### Calculated distance to the site's neighbours, maximum gap near the Fermi level and change in volume per atom for zirconium-doped crystals

For this exercise we calculated the distance to the site's neighbours, maximum gap near the Fermi level and change in volume per atom of 10 zirconium-doped crystals with r2SCAN, using VASP, and collected the results in the table.

| crystal | crystal structure | defect | mean distance to neighbours (Å) | max. gap near the Fermi level (eV) | change in volume (%) |
|---|---|---|---|---|---|
| HfO2 | P2_1/c | Zr-doped, cell of 24 atoms | 2.16 | 4.483 | 0.5 |
| LaYAl2O6 | R32 | Zr-doped, cell of 40 atoms | 2.21 | 4.183 | -0.2 |
| YNbO4 | C2/c | Zr-doped, cell of 24 atoms | 2.02 | 3.901 | 0.8 |
| TaAlO4 | I4_1md | Zr-doped, cell of 36 atoms | 2.08 | 3.209 | 1.2 |
| HfTiO4 | P2_12_12 | Zr-doped, cell of 24 atoms | 2.10 | 3.148 | 0.5 |
| TiZn2O4 | P4_322 | Zr-doped, cell of 28 atoms | 2.09 | 2.888 | 2.4 |
| TaNbO5 | Immm | Zr-doped, cell of 28 atoms | 2.09 | 2.462 | 1.6 |
| BaSr2Ti3O9 | P-3m1 | Zr-doped, cell of 30 atoms | 2.07 | 2.350 | 2.9 |
| ScPtSb | half-Heusler | Zr-doped, cell of 48 atoms | 2.72 | 0.785 | 0.2 |
| Y3Sc4N7 | R3m | Zr-doped, cell of 42 atoms | 2.28 | 0.389 | -1.1 |

Crystals with a larger distance to the site's neighbours mostly have a smaller change in volume per atom, although this is a tendency rather than a strict rule. Compare Zr-doped TiZn2O4 with Zr-doped YNbO4. Although Zr-doped TiZn2O4 has the larger distance to the site's neighbours of the two (2.09 Å against 2.02 Å), its change in volume per atom of 2.4 % is larger than the 0.8 % of Zr-doped YNbO4. Although Zr-doped HfTiO4 and Zr-doped TiZn2O4 agree closely in distance to the site's neighbours (2.10 Å and 2.09 Å), the change in volume per atom of Zr-doped HfTiO4 is 0.5 % and that of Zr-doped TiZn2O4 is 2.4 %. The change in volume per atom ranges from -1.1 % for Zr-doped Y3Sc4N7 to 2.9 % for Zr-doped BaSr2Ti3O9.